The following entries cover 9 crystals of four elements. Their effective electron mass, effective hole mass and band gap are calculated values, obtained with r2SCAN in GPAW 26.7.0. The calculations start from structures relaxed beforehand with PBEsol. Unlike the other columns, the mean atomic mass comes from the formula rather than from the calculations.

| crystal | structure | electron mass (mₑ) | hole mass (mₑ) | mean atomic mass (u) | band gap (eV) |
|---|---|---|---|---|---|
| TaCu3SeS3 | R3m | 1.16 | 0.73 | 68 | 1.97 |
| Al3InAs2P2 | Fmm2 | 0.32 | 0.28 | 51 | 1.60 |
| Al2GaInSb4 | Pm | 0.07 | 0.13 | 91 | 0.58 |
| ZrSnPb2O6 | P4mm | 0.35 | 0.68 | 72 | 2.80 |
| KLaHf2O6 | Amm2 | 0.66 | 1.37 | 63 | 4.12 |
| Sr2ZrHfO6 | P4/m | 0.53 | 1.27 | 54 | 4.06 |
| SrLi4Se2Cl2 | P4/mmm | 0.72 | 1.12 | 38 | 3.38 |
| AlIn2As2P | P3m1 | 0.08 | 0.17 | 73 | 1.02 |
| Sr2HfSnO6 | P4/m | 0.47 | 1.17 | 57 | 4.29 |

Of the crystals listed, KLaHf2O6 has the largest effective hole mass, at 1.37 mₑ, and Al2GaInSb4 the smallest, at 0.13 mₑ. A larger band gap generally goes with a larger effective hole mass in this table, with some exceptions.

The tendency does not hold for ZrSnPb2O6 and TaCu3SeS3. With a band gap of 2.80 eV, ZrSnPb2O6 exceeds TaCu3SeS3 (1.97 eV), while its effective hole mass of 0.68 mₑ is smaller than the 0.73 mₑ of TaCu3SeS3. Among the entries, 3 crystals contain indium. Their mean effective hole mass is 0.19 mₑ, while that of the others is 1.06 mₑ.